The table contains 12 crystals of space group Cm. For each crystal it shows the minimum optical phonon frequency and shear modulus, calculated with PET-OMAD-S in UPET.

| crystal | min. optical phonon at Γ (cm⁻¹) | shear modulus (GPa) |
|---|---|---|
| Ge2Pb2C | 19.5 | 10.23 |
| ZrNbV4 | 88.6 | 14.37 |
| MgPb4Se2S3 | 39.0 | 26.30 |
| Al2Ga3Sb4As | 51.2 | 28.88 |
| Zn3CdO4 | 57.7 | 29.91 |
| Al3In3As2P4 | 56.7 | 32.72 |
| TaNbBi2 | 54.6 | 42.71 |
| Al2PN | 106.1 | 59.58 |
| Zr2SiGe3N8 | 88.6 | 85.30 |
| Pt3W2Ge | 72.0 | 90.77 |
| Y2Sc4InN7 | 114.8 | 122.54 |
| W5Mo2C7 | 95.2 | 241.88 |

W5Mo2C7 has the highest shear modulus, 241.88 GPa. Ge2Pb2C has the lowest, 10.23 GPa. Crystals with a higher minimum optical phonon frequency mostly have a higher shear modulus as well. This is a tendency, not a strict rule. ZrNbV4 and TaNbBi2 do not follow this tendency. ZrNbV4 has the higher minimum optical phonon frequency (88.6 cm⁻¹ against 54.6 cm⁻¹), but its shear modulus is lower (14.37 GPa against 42.71 GPa).